# Point defects in crystals that contain silicon: change in volume per atom, substitution energy and distance to the site's neighbours

The values in the following table are change in volume per atom, substitution energy and distance to the site's neighbours for 13 point defects in crystals that contain silicon, all computed with SevenNet-0 in SevenNet.

| crystal | crystal structure | defect | change in volume (%) | substitution energy (eV) | mean distance to neighbours (Å) |
|---|---|---|---|---|---|
| Mg2Si | antifluorite | Sn-doped, cell of 48 atoms | 1.3 | -0.11 | 2.87 |
| TiSi2 | Cmcm | Al-doped, cell of 30 atoms | 0.5 | 0.33 | 2.78 |
| PdPtSi2 | Pmc2_1 | Au-doped, cell of 32 atoms | 0.8 | 1.47 | 2.78 |
| Si5Ge4C | R3m | Bi-doped, cell of 30 atoms | 3.4 | 1.14 | 2.70 |
| MoSiGe | I4mm | Mn-doped, cell of 27 atoms | -0.9 | 1.12 | 2.61 |
| Si7Ge | P-43m | Sn-doped, cell of 32 atoms | 1.1 | 0.44 | 2.55 |
| NiSi2 | I4/mmm | Al-doped, −0.75% biaxial strain in the (001) plane, cell of 24 atoms | 3.2 | 2.25 | 2.51 |
| Si2Ge | Cm | Ga-doped, cell of 24 atoms | 0.7 | 0.10 | 2.43 |
| Si9Ge | Imm2 | Ga-doped, cell of 30 atoms | 0.7 | 0.08 | 2.43 |
| SnSiO4 | Cmmm | P-doped, cell of 24 atoms | 13.1 | 5.68 | 2.26 |
| Si3Ge5 | P3m1 | B-doped, cell of 32 atoms | -2.4 | 1.28 | 2.18 |
| YNbSi2O8 | I-4 | F-doped, cell of 24 atoms | 2.9 | -0.53 | 2.02 |
| Si2SnC3 | P3m1 | Al-doped, cell of 24 atoms | -2.8 | -1.82 | 2.00 |

Across these crystals, the distance to the site's neighbours does not follow the substitution energy in any obvious way. Of all entries, Sn-doped Mg2Si shows the largest distance to the site's neighbours (2.87 Å) and Al-doped Si2SnC3 the smallest (2.00 Å). All defects are taken as neutral. Their energies refer to atoms exchanged with the pure elements.